## Computed maximum atomic spin moment and gap between filled and empty levels for bismuth vacancies

Below are the maximum atomic spin moment and gap between filled and empty levels of 11 bismuth vacancies. All values were calculated with r2SCAN in VASP 6.6.1.

```
crystal,crystal structure,defect,max. spin moment of an atom (μB),gap between filled and empty levels (eV)
BiFeO3,R3c,"Bi vacancy, cell of 39 atoms",3.94,0.000
LiRuBi2O6,R3,"Bi vacancy (site 1 of 2), cell of 29 atoms",1.63,0.000
NaBiF6,Fm-3m,"Bi vacancy, cell of 31 atoms",0.77,0.072
LiBiO3,R-3,"Bi vacancy, cell of 39 atoms",0.69,0.558
BiVO4,I4_1/a,"Bi vacancy, cell of 23 atoms",0.51,0.532
NaTi2BiO6,R3,"Bi vacancy, cell of 39 atoms",0.19,0.380
GeBi2O5,Cmc2_1,"Bi vacancy, cell of 31 atoms",0.13,0.277
KBiS2,R-3m,"Bi vacancy, cell of 27 atoms",0.13,0.000
Ga2BiSe4,P4/nnc,"Bi vacancy, cell of 27 atoms",0.12,0.029
Li3Bi,Fm-3m,"Bi vacancy, cell of 31 atoms",0.02,0.000
Na3Bi,Fm-3m,"Bi vacancy, cell of 31 atoms",0.01,0.000
```

Across the table, the 6 crystals that contain oxygen had a mean gap between filled and empty levels of 0.291 eV, and the others one of 0.020 eV. In this set, the maximum atomic spin moment did not follow the gap between filled and empty levels in any recognisable pattern.